For each of 11 elemental crystals, we calculated the Debye temperature, elastic constant C11 and elastic constant C12 with RPBE, using GPAW 26.7.0.

```
crystal  structure  elastic Debye temperature (K)  C11 (GPa)  C12 (GPa)
Si         diamond                            629      148.9         53
Ru             fcc                            533      451.4        207
Ni             fcc                            477      256.8        145
Al             fcc                            446      111.7         59
Ir             fcc                            423      563.4        219
Ti             fcc                            369      128.5         91
W              bcc                            366      496.7        194
V              bcc                            355      248.3        133
Cu             fcc                            333      152.7        106
Pt             fcc                            211      280.7        202
Ag             fcc                            197       91.3         66
```

The highest Debye temperature in the table, 629 K, is found for Si. At the other end, Ag has the lowest Debye temperature, 197 K. Across the table, the Debye temperature does not follow the elastic constant C11 in any obvious way.